**Bulk modulus and elastic constant C11 for crystals that contain carbon**

Below are the bulk modulus and elastic constant C11 of 11 crystals that contain carbon. These were computed, not measured. We used PET-OMat-S as run in UPET.

| crystal | bulk modulus (GPa) | C11 (GPa) |
|---|---|---|
| Ca3SeC (Pm-3m) | 49.1 | 123.4 |
| MgSnTeC (R3m) | 53.2 | 94.4 |
| ScVAlC (P-6m2) | 110.8 | 202.1 |
| Nb2PbC (P6_3/mmc) | 130.9 | 236.4 |
| HfCrAlC (P6_3mc) | 142.3 | 267.7 |
| Mg2Co3Ni3C2 (P-4m2) | 182.4 | 342.4 |
| ZrMoCN (P3m1) | 260.6 | 454.0 |
| ZrNb2CN2 (P3m1) | 260.7 | 433.9 |
| Ti4CN3 (Pm-3m) | 264.6 | 528.3 |
| Hf2NbMoC4 (R3m) | 266.9 | 484.4 |
| Nb2W2CN (P4mm) | 281.7 | 415.6 |

The bulk modulus ranged from 49.1 GPa for Ca3SeC to 281.7 GPa for Nb2W2CN. A higher elastic constant C11 generally went with a higher bulk modulus. This was a tendency, not a strict rule.

Compare ZrMoCN with Nb2W2CN. The elastic constant C11 of ZrMoCN was 454.0 GPa, that of Nb2W2CN was 415.6 GPa. The bulk modulus came to 260.6 GPa and 281.7 GPa. So the bulk modulus of ZrMoCN was lower, against the tendency. Among the crystals that contain nitrogen, 4 in all, the bulk modulus averaged 266.9 GPa. The remaining crystals averaged 133.7 GPa.